## Computed values of effective electron mass and minimum direct gap across crystals of four elements

Calculations with PBE in FLEUR MaX-R8.1 were carried out for 13 crystals of four elements. The table gives the resulting effective electron mass and minimum direct gap. The atomic positions and cell parameters were fixed at the result of a preceding relaxation with r2SCAN. Unlike the other columns, the mean atomic mass is derived from the formula alone and was not calculated.

```
crystal	structure	electron mass (mₑ)	minimum direct gap (eV)	mean atomic mass (u)
SrSn2PbO6	Fm-3m	0.22	1.4	62.8
NaLaZr2O6	P4/mmm	0.63	3.4	44.0
AlB2PN2	I-4m2	0.36	1.3	17.9
ZrTeH2O6	R-3	1.07	3.4	31.7
MgPb2SeS2	I4/mmm	0.25	1.3	97.0
LuScIn2N4	Cm	0.15	1.3	63.2
GaB2PN2	P3m1	0.42	1.3	25.1
Ba2ZrTiO6	Fm-3m	0.63	2.4	51.0
AlCdS2Cl	P2/m	0.25	1.6	47.8
InB2PN2	P3m1	0.21	0.4	32.6
YScIn2N4	Cm	0.15	1.3	52.4
BaSrTi2O6	P4/mmm	0.58	1.9	41.7
Ba2HfTiO6	Fm-3m	0.66	2.5	59.7
```

The mean effective electron mass is 0.78 mₑ for the 3 crystals that contain zirconium and 0.33 mₑ for all other crystals in the table. As a rule, the crystals whose effective electron mass is larger are also those whose minimum direct gap is larger. The tendency is not without exceptions. One departure from the trend concerns AlB2PN2 and SrSn2PbO6. With an effective electron mass of 0.36 mₑ, AlB2PN2 lies above SrSn2PbO6 at 0.22 mₑ, but its minimum direct gap, 1.3 eV, is smaller than that of SrSn2PbO6, 1.4 eV.

Calculations of this kind do not establish whether all of these crystals can be synthesised, and some of them exist only on paper.